# Volume per atom and density of crystals of two elements

For 8 crystals of two elements, the table gives the volume per atom and density, as calculated with HISS in the unnamed code.

```
crystal	structure	volume per atom (Å³)	density (g/cm³)
NiPt	CsCl type	12.662	16.6
Pd3Ge	I4/mcm	14.735	11.0
CuPd	CsCl type	13.515	10.4
Cu2Ru	CdI2 type	12.454	10.1
Ni3Ge	Cu3Au type	10.796	9.6
WP2	Cmc2_1	14.401	9.4
Ga2O3	C2/m	10.332	6.0
TiAl2	Cmcm	15.827	3.6
```

Volume per atom and density appear unrelated in these data. Density is the mean atomic mass divided by the volume per atom. With mass in u and volume in Å³, multiplying by 1.6605 gives g/cm³.

Similar volume per atom, different density: NiPt has 12.662 Å³ and 16.6 g/cm³, Cu2Ru has 12.454 Å³ and 10.1 g/cm³. NiPt has the highest density in the table, 16.6 g/cm³, and TiAl2 the lowest, 3.6 g/cm³.